For this exercise we calculated the transverse speed of sound, Poisson's ratio and c-axis Drude plasma energy of 10 crystals of space group P3m1 with PBEsol, using the unnamed plane-wave code, and collected the results in the table.

| crystal | transverse speed of sound (km/s) | Poisson's ratio | c-axis Drude plasma energy (eV) |
|---|---|---|---|
| V2WCN2 | 5.200 | 0.2045 | 1.3 |
| Ga2InAsN2 | 2.730 | 0.3169 | 1.3 |
| TiAl2Rh | 3.263 | 0.2935 | 3.2 |
| NbW2CN2 | 4.072 | 0.2532 | 3.8 |
| Zr2HfC2N | 4.575 | 0.1991 | 4.2 |
| CuAgIrRu | 2.542 | 0.3213 | 5.0 |
| Cu2RhIr | 2.764 | 0.3092 | 5.3 |
| InAu2Pd | 1.301 | 0.4140 | 6.4 |
| Al2CuRh | 2.783 | 0.3339 | 6.4 |
| InCu2Au | 1.464 | 0.4024 | 7.1 |

Compare Ga2InAsN2 and CuAgIrRu. The Poisson's ratio hardly differs (0.3169 against 0.3213), while the c-axis Drude plasma energy differs clearly (1.3 eV against 5.0 eV). Compare the Poisson's ratio with the c-axis Drude plasma energy: where one is higher, the other is usually higher too. Ga2InAsN2 and Zr2HfC2N go against this. The Poisson's ratio is higher for Ga2InAsN2 (0.3169) than for Zr2HfC2N (0.1991), whereas the c-axis Drude plasma energy of Ga2InAsN2, 1.3 eV, is lower than that of Zr2HfC2N, 4.2 eV. Split the table into the 4 crystals that contain nitrogen and the rest. The mean c-axis Drude plasma energy is 2.6 eV in the first group and 5.6 eV in the second.